Computed substitution energy, distance to the site's neighbours and change in volume per atom for point defects in crystals that contain phosphorus

The table lists the substitution energy, distance to the site's neighbours and change in volume per atom of 9 point defects in crystals that contain phosphorus. All values were calculated with PET-OMat-S in UPET.

| crystal | crystal structure | defect | substitution energy (eV) | mean distance to neighbours (Å) | change in volume (%) |
|---|---|---|---|---|---|
| CdGeAsP | R3m | Se-doped, cell of 28 atoms | −1.0 | 2.620 | 0.5 |
| Ta2AsP | Imm2 | Se-doped, cell of 36 atoms | 1.0 | 2.619 | 0.6 |
| AlGa3As2P2 | Cm | Cd-doped, cell of 32 atoms | 1.0 | 2.591 | 1.3 |
| SrZn2P2 | P-3m1 | As-doped, cell of 30 atoms | 0.1 | 2.566 | 0.8 |
| TaWMo3P5 | P3m1 | As-doped, cell of 40 atoms | 0.9 | 2.556 | 0.6 |
| Na4HgP2 | R-3m | As-doped, cell of 28 atoms | −0.1 | 2.514 | 1.0 |
| GaIn2P3 | P3m1 | Mg-doped, cell of 24 atoms | −0.1 | 2.511 | −0.4 |
| AlP | wurtzite | Ge-doped, cell of 36 atoms | 2.1 | 2.423 | 1.1 |
| LiPSe2 | Cc | As-doped, +2.4% biaxial strain in the (100) plane, cell of 32 atoms | 0.9 | 2.349 | 0.0 |

The substitution energy and the distance to the site's neighbours show no clear relation in this table. All defects are neutral, and their energies refer to exchange of atoms with the pure elements.